Using UPET 0.3.1 at the PET-OMat-S level, we computed the surface energy and mean nearest-neighbour distance of 12 films that contain selenium. The table collects these results.

| crystal | crystal structure | film | surface energy (J/m²) | mean nearest-neighbour distance (Å) |
|---|---|---|---|---|
| Pb3SeS2(11-20) | P-3m1 | 4.2 Å | 0.18 | 2.753 |
| Cu3Se2(100) | P-42_1m | 6.2 Å | 1.00 | 2.337 |
| Cu2GeSe3(010) | Imm2 | 5.9 Å | 0.26 | 2.364 |
| Pb2TeSe(11-20) | R-3m | 4.4 Å | 0.17 | 2.916 |
| ScSe(001) | rock salt | 13.5 Å | 0.23 | 2.696 |
| HfSnSe4(001) | I4_1/a | 13.7 Å | 0.33 | 2.660 |
| Ta4GaSe8(001) | F-43m | 5.2 Å | 0.27 | 2.527 |
| AlGaSe3(010) | Cc | 13.7 Å | 0.33 | 2.386 |
| Sc2GeTe3Se(010) | Imm2 | 8.8 Å | 0.26 | 2.731 |
| InCuSe2(11-20) | R3m | 8.2 Å | 0.28 | 2.464 |
| SnPbSe2(11-20) | R-3m | 8.5 Å | 0.19 | 2.821 |
| TiSe(001) | Pnma | 6.2 Å | 0.57 | 2.565 |

No crystal in the table exceeds Cu3Se2(100) in surface energy (1.00 J/m²), and none falls below Pb2TeSe(11-20) (0.17 J/m²). Crystals with a higher surface energy mostly have a smaller mean nearest-neighbour distance, although this is a tendency rather than a strict rule. Compare HfSnSe4(001) with Cu2GeSe3(010). Although HfSnSe4(001) has the higher surface energy of the two (0.33 J/m² against 0.26 J/m²), its mean nearest-neighbour distance of 2.660 Å is larger than the 2.364 Å of Cu2GeSe3(010).